## Point defects in crystals that contain titanium compared by change in volume per atom and distance to the site's neighbours

Here we turn to 9 point defects in crystals that contain titanium. Their change in volume per atom and distance to the site's neighbours, as calculated with WC in GPAW, are listed in the table that follows.

```json
[
  {"crystal": "Ti2CN", "crystal structure": "R-3m", "defect": "25% O", "change in volume (%)": 0.36, "mean distance to neighbours (Å)": 2.1782},
  {"crystal": "TiSi2O6", "crystal structure": "C222", "defect": "16.7% F", "change in volume (%)": 0.47, "mean distance to neighbours (Å)": 1.7731},
  {"crystal": "Zr2HfTiN4", "crystal structure": "Cmmm", "defect": "25% C", "change in volume (%)": 1.73, "mean distance to neighbours (Å)": 2.2327},
  {"crystal": "TiNbN2", "crystal structure": "Pmm2", "defect": "25% C", "change in volume (%)": 2.02, "mean distance to neighbours (Å)": 2.1978},
  {"crystal": "TiNiSi2", "crystal structure": "P4/mmm", "defect": "25% Pd", "change in volume (%)": 3.07, "mean distance to neighbours (Å)": 2.6969},
  {"crystal": "TiTaSi2Ge2", "crystal structure": "C2", "defect": "25% In", "change in volume (%)": 5.25, "mean distance to neighbours (Å)": 2.8375},
  {"crystal": "TiTa3W2N6", "crystal structure": "P3m1", "defect": "16.7% P", "change in volume (%)": 6.31, "mean distance to neighbours (Å)": 2.4372},
  {"crystal": "HfTiN2", "crystal structure": "P4/mmm", "defect": "25% P", "change in volume (%)": 13.67, "mean distance to neighbours (Å)": 2.3463},
  {"crystal": "Ti2AlN", "crystal structure": "P6_3/mmc", "defect": "25% Pb", "change in volume (%)": 18.76, "mean distance to neighbours (Å)": 3.0743}
]
```

- Of the crystals in the table, Ti2AlN with 25% Pb has the largest distance to the site's neighbours, 3.0743 Å, and TiSi2O6 with 16.7% F the smallest, 1.7731 Å.
- The table suggests that the change in volume per atom generally follows the distance to the site's neighbours: crystals whose distance to the site's neighbours is larger mostly have a change in volume per atom that is larger too.
- TiNiSi2 with 25% Pd is one case that doesn't fit. Its distance to the site's neighbours of 2.6969 Å is larger than the 2.3463 Å of HfTiN2 with 25% P. Its change in volume per atom of 3.07 % is smaller than the 13.67 % of HfTiN2 with 25% P.